The table lists band gap, density of states near the Fermi level and surface energy for 10 films with (11-20) faces. All values were calculated with LDA in GPAW 26.7.0.

```
crystal        crystal structure   film  band gap (eV)  DOS within 0.2 eV of the Fermi level (states/eV per atom)  surface energy (J/m²)
MgTiB4(11-20)             P6/mmm  7.5 Å           0.00                                                        0.4                    3.7
TaMoC2(11-20)              P-6m2  7.3 Å           0.00                                                        0.6                    3.5
Nb2N(11-20)                P-31m  7.8 Å           0.00                                                        0.7                    3.4
TaNbC2(11-20)              P-6m2  4.5 Å           0.00                                                        0.6                    3.0
MoN(11-20)              P6_3/mmc  4.2 Å           0.00                                                        0.5                    2.9
V2CO(11-20)                 R-3m  5.8 Å           0.00                                                        0.7                    2.8
Co2Pd(11-20)           CdI2 type  6.4 Å           0.00                                                        1.1                    2.5
MoSiC2(11-20)             P6_3mc  7.7 Å           0.00                                                        0.5                    2.3
ZnPd(11-20)                 R-3m  5.7 Å           0.00                                                        0.5                    1.7
BaSi2(11-20)              P6/mmm  8.1 Å           0.00                                                        0.3                    0.6
```

MgTiB4(11-20) and BaSi2(11-20) mark the two ends of the range in surface energy, with 3.7 J/m² and 0.6 J/m². No clear trend links surface energy to density of states near the Fermi level in this set.